Crystals that contain germanium: band gaps

Here we list band gaps for 15 crystals that contain germanium. The calculations used G0W0@r2SCAN and were run in VASP 6.6.1. The crystal structures were relaxed with HSE06 before these calculations. Unlike the other values, the mean atomic mass does not come from the calculations. It is fixed by the formula.

| crystal | mean atomic mass (u) | band gap (eV) |
|---|---|---|
| Ge2TeSe (R3m) | 88 | 0.6 |
| Ag2GeS3 (Cmc2_1) | 64 | 1.7 |
| ZnGeS3 (R-3) | 47 | 2.2 |
| SiGe5N8 (Pm) | 36 | 4.6 |
| Li8GeSnO8 (Amm2) | 21 | 6.1 |
| TiPtGe (half-Heusler) | 105 | 1.3 |
| HfGeN2O (Cc) | 59 | 4.9 |
| SiGe (P6_3mc) | 50 | 1.1 |
| GeO2 (I-42d) | 35 | 7.1 |
| SiGe (P-3m1) | 50 | 1.1 |
| Ti4NiPt3Ge4 (P-43m) | 94 | 1.1 |
| Cd4SiGeO8 (P2/m) | 48 | 2.2 |
| GePb3Te4 (R3m) | 151 | 0.9 |
| Zr2SiGeO8 (I-4m2) | 34 | 6.9 |
| Ge3PbTe4 (R3m) | 117 | 0.9 |

Sorting by band gap roughly reverses the order by mean atomic mass. Crystals with a larger band gap mostly have a lower mean atomic mass. Ag2GeS3 is an exception. Its band gap is larger than that of SiGe (P6_3mc) (1.7 eV against 1.1 eV). Yet its mean atomic mass is higher: 64 u against 50 u. Likewise, HfGeN2O has a larger band gap than ZnGeS3, 4.9 eV against 2.2 eV, but a higher mean atomic mass, 59 u against 47 u. The band gap is largest for GeO2 and smallest for Ge2TeSe. The values are 7.1 eV and 0.6 eV. 5 crystals in the table contain oxygen. Their mean band gap is 5.4 eV, against 1.6 eV for the rest.